### Survey of band gaps in crystals that contain yttrium

Using FLEUR MaX-R8.1 with WC, we computed the band gaps for a set of 11 crystals that contain yttrium, listed in the table that follows. Before these calculations, all structures had been relaxed with PBE. The mean atomic mass in the table is not a calculated result but follows directly from each formula.

```
crystal       structure  band gap (eV)  mean atomic mass (u)
NaYO2          I4_1/amd           4.12                    36
YAl3N4             Cmmm           1.69                    28
YGaN2          I4_1/amd           1.58                    47
YInN2          I4_1/amd           1.09                    58
YAlN2          I4_1/amd           1.08                    36
YAlIn2N4           P3m1           0.68                    50
YS            rock salt           0.00                    60
YPt2        cubic Laves           0.00                   160
LiY3Cd2Pd2         R-3m           0.00                    89
YSb           rock salt           0.00                   105
YZrS2              R-3m           0.00                    61
```

On the whole, the band gap and the mean atomic mass run against each other: where the band gap is larger, the mean atomic mass tends to be lower. Compare YGaN2 with YAlN2: the band gap is larger for YGaN2 (1.58 eV against 1.08 eV), while the mean atomic mass is higher (47 u against 36 u). No steady group trend appears in YAlN2 1.08 eV, YGaN2 1.58 eV, YInN2 1.09 eV. The band gap goes up at some steps and down at others.